## Lattice parameter a and band gap for a set of crystals of space group P6_3/m

Using PBE+D3 as implemented in CP2K, the lattice parameter a and band gap of 7 crystals of space group P6_3/m were calculated. The results are shown below.

```
crystal,a (Å),band gap (eV)
Si3As2O9,6.821,4.7
La2Si3O9,6.835,4.6
Si3N4,7.639,4.2
Si3Sb2O9,6.898,3.9
Si3Bi2O9,6.864,3.2
Ge3N4,8.129,1.9
Sn3N4,8.951,0.0
```

The band gap ranges from 0.0 eV for Sn3N4 to 4.7 eV for Si3As2O9. As a rule, though with some exceptions, the crystals with the larger lattice parameters a have the smaller band gaps. Not every pair follows the pattern. For Si3N4 and Si3Bi2O9, the lattice parameters a are 7.639 Å and 6.864 Å, so Si3N4 has the larger lattice parameter a, yet the band gaps are 4.2 eV and 3.2 eV, and the band gap of Si3N4 is the larger one. For the 4 crystals in the table that contain oxygen, the mean band gap comes to 4.1 eV. The remaining crystals have a mean of 2.0 eV. For Si3As2O9 4.7 eV, Si3Sb2O9 3.9 eV, Si3Bi2O9 3.2 eV, where a single element moves down its group, the band gap falls from each crystal to the next.